The net spin moment per atom and volume per atom of 11 crystals of three elements have been calculated with PBE+U, using VASP 6.6.1. The results are collected in the following table. Unlike the other columns, the mean atomic mass follows directly from the formula.

```
crystal    structure  mean atomic mass (u)  net moment per atom (μB)  volume per atom (Å³)
Gd2Ni8P         Amm2                  74.1                       1.2                 14.02
Li2Cr4O7        C2/c                  25.7                       0.0                 11.13
Fe3TeO6          R-3                  39.1                       0.0                 12.07
Na6Mn7O14        R-3                  27.6                       1.0                 11.47
Cs6V2O7       P2_1/c                  67.4                       0.0                 24.99
Mn2Ni3O8        C2/m                  31.8                       0.8                 10.18
Eu6Ir6P17      I-43m                  89.4                       1.4                 20.23
CaV2O5          Pmmn                  27.7                       0.0                 13.22
Mn4Bi2O9        Pbam                  52.1                       1.1                 14.24
Mn2Pb3O8          C2                  66.1                       0.3                 16.09
VHgF4         I4_1md                  54.6                       0.0                 16.14
```

A tendency is seen for the mean atomic mass to rise with the volume per atom: a larger volume per atom mostly goes with a higher mean atomic mass. An exception is found in VHgF4 and Gd2Ni8P: the volume per atom of VHgF4 is larger (16.14 Å³ against 14.02 Å³), yet its mean atomic mass is lower (54.6 u against 74.1 u).

A deviation of the same kind is observed for Na6Mn7O14 relative to Mn2Ni3O8. The volume per atom of Na6Mn7O14 is larger, at 11.47 Å³ against 10.18 Å³, but a lower mean atomic mass is obtained for it (27.6 u against 31.8 u). Averaged over the 3 crystals that contain vanadium, the volume per atom is 18.12 Å³, while the remaining crystals average 13.68 Å³. For Cs6V2O7 a volume per atom of 24.99 Å³ was obtained, the largest in the set, and for Mn2Ni3O8 one of 10.18 Å³, the smallest.